# Results for films with (010) faces: ionisation energy, electron affinity and band gap

The following table summarises the ionisation energy, electron affinity and band gap obtained so far for 10 films with (010) faces. Every value comes from a calculation with revPBE, run in SIESTA 5.4.2. Before these calculations, the crystal structures had been relaxed with PBE.

```
crystal         crystal structure    film  ionisation energy (eV)  electron affinity (eV)  band gap (eV)
Ti2SiTe6(010)                C2/m   7.3 Å                     4.9                    4.52           0.43
BaAl2Si2(010)                Pnma   8.5 Å                     3.3                    2.79           0.47
YSc2N3(010)                  Immm   4.7 Å                     2.7                    2.15           0.55
BaAu2PbO4(010)               C2/m   3.8 Å                     5.0                    4.43           0.62
Ga3AsP2(010)                 Imm2  11.8 Å                     5.0                    3.89           1.09
Cs2CuAgO2(010)               C2/m  11.8 Å                     2.0                    0.79           1.24
Ta2O5(010)                   Cmmm   6.6 Å                     5.2                    3.41           1.80
Mg2CdO3(010)                 Immm   6.7 Å                     4.7                    2.86           1.88
HfO2(010)                  P2_1/c  10.4 Å                     3.3                    1.14           2.18
Na2MnCl4(010)                Pbam  18.1 Å                     5.3                    2.97           2.34
```

The electron affinity ranges from 0.79 eV for Cs2CuAgO2(010) up to 4.52 eV for Ti2SiTe6(010). The table suggests that a higher ionisation energy goes, more often than not, with a larger electron affinity. Against this trend, Na2MnCl4(010) combines a higher ionisation energy than Ti2SiTe6(010) (5.3 eV versus 4.9 eV) with an electron affinity that is smaller (2.97 eV versus 4.52 eV).